### Exercise: mean nearest-neighbour distance and band gap for sheets that contain tin

The mean nearest-neighbour distance and band gap of 8 sheets that contain tin were calculated with MS2. The program was GPAW. The results are in the table.

| crystal | mean nearest-neighbour distance (Å) | band gap (eV) |
|---|---|---|
| SnO | 2.22 | 3.201 |
| GeSn2Se3S3 | 2.51 | 1.070 |
| TiSn2Se3S3 | 2.53 | 0.411 |
| SnS | 2.56 | 1.675 |
| SnS2 | 2.57 | 2.062 |
| SnSeS | 2.62 | 1.377 |
| SnTe2 | 2.92 | 0.000 |
| SnI2 | 3.19 | 2.223 |

There is no clear connection between the mean nearest-neighbour distance and the band gap in these data.